### The elastic constant C12, volume per atom and elastic constant C11 of crystals of space group P-3m1 compared

The elastic constant C12, volume per atom and elastic constant C11 of 8 crystals of space group P-3m1 were calculated with MACE-MPA-0 in MACE 0.3.16, and the results are collected in the following table.

```
crystal      C12 (GPa)  volume per atom (Å³)  C11 (GPa)
MgBe2As2         54.69                16.267      156.1
SnPb2S3          30.91                26.486       81.9
AlGa2N3         127.84                 9.268      432.0
ScIn2N3         106.63                12.500      311.1
TaMo3N4         293.66                10.204      658.8
Fe5Pd           101.10                12.635      212.2
Rb2KCr2AgO8      29.49                18.261       34.1
Hf2VN3          176.07                10.724      422.4
```

The elastic constant C12 ranges from 29.49 GPa for Rb2KCr2AgO8 up to 293.66 GPa for TaMo3N4. The elastic constant C11 and the elastic constant C12 tend to rise together: where the elastic constant C11 is higher, the elastic constant C12 is usually higher too. AlGa2N3 and Hf2VN3 go against this tendency. AlGa2N3 has the higher elastic constant C11 (432.0 GPa against 422.4 GPa), yet its elastic constant C12 is lower: 127.84 GPa against 176.07 GPa.